Density of states near the Fermi level and linear thermal expansion coefficient at 300 K of crystals of four elements

Each row holds one of 9 crystals of four elements, with its density of states near the Fermi level and linear thermal expansion coefficient at 300 K as calculated by PBEsol in VASP 6.6.1.

```
crystal,structure,DOS within 0.2 eV of the Fermi level (states/eV per atom),linear thermal expansion at 300 K (×10⁻⁶/K)
ZrNiRuSi2,I-4m2,0.47,7.5
HfNiRuSi2,I-4m2,0.46,7.7
TiAlCuPt,F-43m,0.39,12.1
TiAlNiRu,P4mm,0.38,8.5
MgHgTeSe,R3m,0.34,3.9
AlBAsN,R3m,0.15,3.9
CaScGeH,P-6m2,0.13,12.0
ZnHgTeS,R3m,0.06,7.6
InBAsN,R3m,0.04,5.6
```

The linear thermal expansion coefficient at 300 K varies without any clear dependence on the density of states near the Fermi level.